### Substitution energy and change in volume per atom of titanium-doped crystals that contain sulfur

The table below lists the substitution energy and change in volume per atom of 8 titanium-doped crystals that contain sulfur, all calculated with PBEsol in VASP.

```
crystal    crystal structure                                                               defect  substitution energy (eV)  change in volume (%)
VCu3S4                 I-42m                                           Ti-doped, cell of 32 atoms                    -0.903                  0.80
AgGaS2                 I-42d                                           Ti-doped, cell of 32 atoms                    -0.741                  0.45
LuVS4               I4_1/amd                                           Ti-doped, cell of 36 atoms                    -0.216                  0.83
AlAgS2                 I-42d                                           Ti-doped, cell of 32 atoms                     0.330                  0.63
HfSiS                 P4/nmm    Ti-doped, −1% biaxial strain in the (001) plane, cell of 24 atoms                     0.540                 -0.61
ZrSiS                 P4/nmm  Ti-doped, −2.4% biaxial strain in the (001) plane, cell of 24 atoms                     0.736                 -0.86
ZrHfSi2S2               P4mm                                           Ti-doped, cell of 24 atoms                     0.871                 -1.44
MgSc2S4               spinel                                           Ti-doped, cell of 28 atoms                     1.707                 -1.33
```

A higher substitution energy mostly goes with a smaller change in volume per atom in this table, although the trend is not strict. Not all crystals follow this pattern. The substitution energy is higher for Ti-doped LuVS4 (-0.216 eV) than for Ti-doped VCu3S4 (-0.903 eV), whereas the change in volume per atom of Ti-doped LuVS4 (0.83 %) is larger than that of Ti-doped VCu3S4 (0.80 %). The mean change in volume per atom is -0.97 % among the 3 crystals that contain silicon, compared with 0.28 % among the rest. The change in volume per atom ranges from -1.44 % for Ti-doped ZrHfSi2S2 up to 0.83 % for Ti-doped LuVS4.

These are neutral defects. The energies listed are for atoms exchanged with the pure elements.